I calculated the minimum direct gaps of 10 crystals that contain germanium with LDA (VWN) in FLEUR and list the results in the table below. All structures were relaxed with PBEsol prior to the calculations reported here. The mean atomic mass in the table is not a result of the calculations but follows directly from each formula.

```
crystal                    minimum direct gap (eV)  mean atomic mass (u)
Si5Ge (P3m1)                                 1.326                 35.51
Ge4TeSe3 (R3m)                               0.185                 81.88
SiGe (wurtzite)                              0.360                 50.36
Hf3GeO8 (R-3)                                4.000                 61.34
GeC (wurtzite)                               2.902                 42.32
TiGeO3 (cubic perovskite)                    2.112                 33.70
GePbO2 (Cmc2_1)                              1.691                 77.96
TiGeO4 (Cmmm)                                1.162                 30.75
GeO2 (rutile)                                1.420                 34.88
Ge2SiN4 (I-42d)                              2.688                 32.77
```

Of all entries, Hf3GeO8 has the largest minimum direct gap (4.000 eV) and Ge4TeSe3 the smallest (0.185 eV). In these data, knowing the minimum direct gap of a crystal says little about its mean atomic mass.